For 7 crystals of space group P3m1, we calculated the effective hole mass and effective electron mass with r2SCAN+D3(BJ), using GPAW. The results are collected in the table below. The calculations start from structures that had been relaxed with r2SCAN. The mean atomic mass in the table is not a result of the calculations but follows directly from the formula.

```
crystal      hole mass (mₑ)  electron mass (mₑ)  mean atomic mass (u)
LiSbS2                0.166               0.889                  48.2
Al2Ga4As3P3           0.262               0.151                  54.2
Zn2TeSe               0.279               0.132                  84.3
Al2SbAs               0.287               0.170                  62.7
Al6SbAs3P2            0.297               0.387                  47.5
Al3As2P               0.300               0.322                  43.6
Zn4TeSe2S             0.316               0.144                  72.4
```

As a rule, though not without exceptions, the crystals with the higher mean atomic masses show the smaller effective electron masses. An example that departs from the trend is LiSbS2. Its mean atomic mass of 48.2 u lies above the 43.6 u of Al3As2P, yet its effective electron mass is larger: 0.889 mₑ against 0.322 mₑ.

Among these crystals, LiSbS2 has the largest effective electron mass, 0.889 mₑ, and Zn2TeSe the smallest, 0.132 mₑ. Averaged over the 3 crystals that contain antimony, the effective electron mass is 0.482 mₑ. For the remaining crystals, the average is 0.187 mₑ. For LiSbS2 and Al6SbAs3P2, the mean atomic mass is nearly the same, 48.2 u and 47.5 u, whereas the effective electron mass differs clearly, 0.889 mₑ compared with 0.387 mₑ.